Listed here are 8 films with (001) faces that contain tin with their mean nearest-neighbour distance and surface energy. These are calculated values, obtained with PBEsol in the unnamed plane-wave code, not measurements.

```
crystal        crystal structure    film  mean nearest-neighbour distance (Å)  surface energy (J/m²)
SnBi(001)                   Cmce  13.0 Å                                 3.10                   0.44
SnSe(001)              rock salt  14.9 Å                                 2.84                   0.26
AuSn4(001)                  Ccce   9.8 Å                                 2.77                   0.58
AuSn2Sb2(001)               C2/c   9.8 Å                                 2.76                   0.43
AuSnSb(001)                P2_13  13.3 Å                                 2.69                   0.51
Cu3Sn(001)                  Pmmn   4.8 Å                                 2.54                   0.92
ZnSnO3(001)                 C2/m   5.9 Å                                 1.93                   0.73
Ge2SnO6(001)                C2/c  10.6 Å                                 1.80                   1.34
```

Among these crystals the surface energy is highest for Ge2SnO6(001) and lowest for SnSe(001), with values of 1.34 J/m² and 0.26 J/m². Broadly, the mean nearest-neighbour distance moves against the surface energy: a higher surface energy mostly goes with a smaller mean nearest-neighbour distance. One exception is SnBi(001). Its surface energy is higher than that of SnSe(001) (0.44 J/m² against 0.26 J/m²), yet its mean nearest-neighbour distance is larger (3.10 Å against 2.84 Å).